For 6 crystals of the CsCl type, the lattice parameter a, Fermi velocity and density of states near the Fermi level given here come from LDA calculations run in Quantum ESPRESSO. The mean atomic mass needs no calculation of the crystal and is derived from the formula alone.

```
crystal  a (Å)  mean Fermi velocity (×10⁵ m/s)  mean atomic mass (u)  DOS within 0.2 eV of the Fermi level (states/eV per atom)
LiIn      3.28                            12.6                 60.88                                                        0.3
BaZn      3.91                             6.5                101.36                                                        0.7
ZnNi      2.81                             5.0                 62.04                                                        0.6
LaCu      3.54                             4.8                101.23                                                        1.0
AgW       3.15                             4.0                145.86                                                        1.2
LaCd      3.82                             3.5                125.66                                                        1.3
```

LiIn has the highest Fermi velocity in the table (12.6 ×10⁵ m/s), and LaCd has the lowest Fermi velocity (3.5 ×10⁵ m/s). A higher density of states near the Fermi level generally goes with a lower Fermi velocity across these crystals. BaZn and ZnNi go against this tendency: BaZn has the higher density of states near the Fermi level (0.7 states/eV per atom against 0.6 states/eV per atom), yet its Fermi velocity is higher (6.5 ×10⁵ m/s against 5.0 ×10⁵ m/s).